**Crystals of space group R32 and their calculated effective electron mass and band gap**

Listed below are the effective electron mass and band gap of 15 crystals of space group R32. The values were calculated with VASP 6.6.1 at the r2SCAN level. The geometries used here were obtained from an earlier relaxation with PBEsol.

```
crystal	electron mass (mₑ)	band gap (eV)
Sc2ZrPbO6	0.8	2.766
Sc2SnPbO6	1.5	1.313
SrZrAl2O6	2.4	4.053
MgGeO3	0.3	3.698
ZnSiO3	0.3	3.962
LaYAl2O6	1.2	5.171
LuYAl2O6	1.2	5.951
BaHfAl2O6	0.6	3.749
AlInO3	0.3	3.231
MgSnO3	0.3	2.953
LaAl2BiO6	0.3	3.216
MgSiO3	0.4	5.946
SrLa2TiO6	1.2	2.517
LaLuSc2O6	0.7	4.454
SnPbBi2O6	2.1	1.093
```

The largest band gap is found for LuYAl2O6 (5.951 eV), the smallest for SnPbBi2O6 (1.093 eV). The band gaps are not ordered in any evident manner by the effective electron masses. The 3 crystals that contain lead show a mean band gap of 1.724 eV, compared with 4.075 eV for the remaining ones. In the series MgSiO3 5.946 eV, MgGeO3 3.698 eV, MgSnO3 2.953 eV, where a single element is replaced by the next member down its group, the band gap decreases at every step.